Worked example: mean nearest-neighbour distance, maximum atomic spin moment and formation energy of crystals of space group P6/mmm

Consider the following 7 crystals of space group P6/mmm. Their mean nearest-neighbour distance, maximum atomic spin moment and formation energy were calculated using VASP at the PBEsol level, and the results are given in the table.

```
crystal    mean nearest-neighbour distance (Å)  max. spin moment of an atom (μB)  formation energy (eV/atom)
TaMn2B6                                   1.92                              1.68                      -0.466
MgGa6Fe6                                  2.50                              1.85                      -0.223
YFe5                                      2.47                              1.95                      -0.049
HfMn6Ge6                                  2.50                              1.95                      -0.353
LaMn2Co3                                  2.48                              2.57                       0.050
EuYAl6Ru4                                 2.64                              6.42                      -0.503
GdPt5                                     2.73                              6.76                      -0.676
```

Crystals with a larger maximum atomic spin moment tend, on the whole, to have a larger mean nearest-neighbour distance as well. Compare YFe5 with MgGa6Fe6. The maximum atomic spin moment of YFe5 is larger (1.95 μB against 1.85 μB), while its mean nearest-neighbour distance is smaller (2.47 Å against 2.50 Å). Looking down the mean nearest-neighbour distance column, the values run from 1.92 Å for TaMn2B6 up to 2.73 Å for GdPt5.